For 8 crystals of space group Cm, the table gives the effective hole mass, transverse speed of sound and estimated Vickers hardness as calculated with r2SCAN in the unnamed plane-wave code. The formula gives the mean atomic mass directly, independent of the calculations.

| crystal | mean atomic mass (u) | hole mass (mₑ) | transverse speed of sound (km/s) | estimated Vickers hardness (GPa) |
|---|---|---|---|---|
| AlGaInSb3 | 96.1 | 0.1 | 2.39 | 4 |
| AlGaInAs3 | 72.7 | 0.2 | 2.83 | 6 |
| GaInP2 | 61.6 | 0.2 | 3.13 | 7 |
| AlGaInP3 | 50.7 | 0.3 | 3.49 | 7 |
| Al2B4Sb2As3P | 49.7 | 0.3 | 4.03 | 11 |
| AlB2SbAsP | 46.0 | 0.3 | 4.17 | 11 |
| Si9Ge2Sn | 43.1 | 0.2 | 4.31 | 9 |
| Al2B4Sb2AsP3 | 42.4 | 0.3 | 4.39 | 12 |

Of all entries, Al2B4Sb2AsP3 shows the highest transverse speed of sound (4.39 km/s), while AlGaInSb3 shows the lowest transverse speed of sound (2.39 km/s). Sorting by mean atomic mass reverses the sequence by transverse speed of sound completely. We follow one element down its group in AlGaInP3 3.49 km/s, AlGaInAs3 2.83 km/s, AlGaInSb3 2.39 km/s. The transverse speed of sound falls at every step.